For 13 point defects in crystals that contain boron, we collect here the defect formation energy and maximum gap near the Fermi level as calculated with PBEsol using VASP 6.6.1.

| crystal | crystal structure | defect | defect formation energy (eV) | max. gap near the Fermi level (eV) |
|---|---|---|---|---|
| BPO4 | I-4 | B vacancy, cell of 29 atoms | 11.71 | 5.91 |
| RbBF4 | Cmcm | F vacancy (site 2 of 2), cell of 35 atoms | 6.49 | 5.13 |
| KBe2BO3F2 | R32 | B vacancy, cell of 35 atoms | 11.65 | 4.63 |
| BN | Cmc2_1 | B vacancy, +1% biaxial strain in the (11-20) plane, cell of 31 atoms | 5.40 | 4.38 |
| Al3GaB2N6 | Cm | N vacancy (site 6 of 6), cell of 35 atoms | 5.77 | 2.37 |
| Al2B3N5 | C2 | B vacancy (site 2 of 2), cell of 29 atoms | 7.58 | 2.25 |
| B6PN5 | P31m | N interstitial, cell of 37 atoms | 5.76 | 2.20 |
| Ga2B3N5 | Cm | N vacancy (site 5 of 5), cell of 29 atoms | 4.80 | 1.52 |
| LaBN2 | P-1 | B vacancy (site 1 of 3), cell of 23 atoms | 5.61 | 1.33 |
| B5As2P3 | R3m | Li interstitial, cell of 41 atoms | 1.45 | 0.91 |
| B3P2N | Imm2 | P-on-B antisite (next to 2 N), cell of 30 atoms | 1.68 | 0.84 |
| Ga5BP6 | P3m1 | B-on-Ga antisite (site 2 of 5), cell of 36 atoms | 0.63 | 0.52 |
| InB4Sb4P | I-4 | Sb vacancy, cell of 29 atoms | 1.45 | 0.26 |

The maximum gap near the Fermi level and the defect formation energy tend to rise together, with a larger maximum gap near the Fermi level generally accompanied by a higher defect formation energy. Still, there are departures from the trend, such as the B vacancy in BN and the B vacancy in Al2B3N5. Here the B vacancy in BN has the larger maximum gap near the Fermi level, at 4.38 eV against 2.25 eV, while its defect formation energy is lower, at 5.40 eV against 7.58 eV. Among these crystals, the B vacancy in BPO4 has the largest maximum gap near the Fermi level at 5.91 eV, while the Sb vacancy in InB4Sb4P has the smallest at 0.26 eV.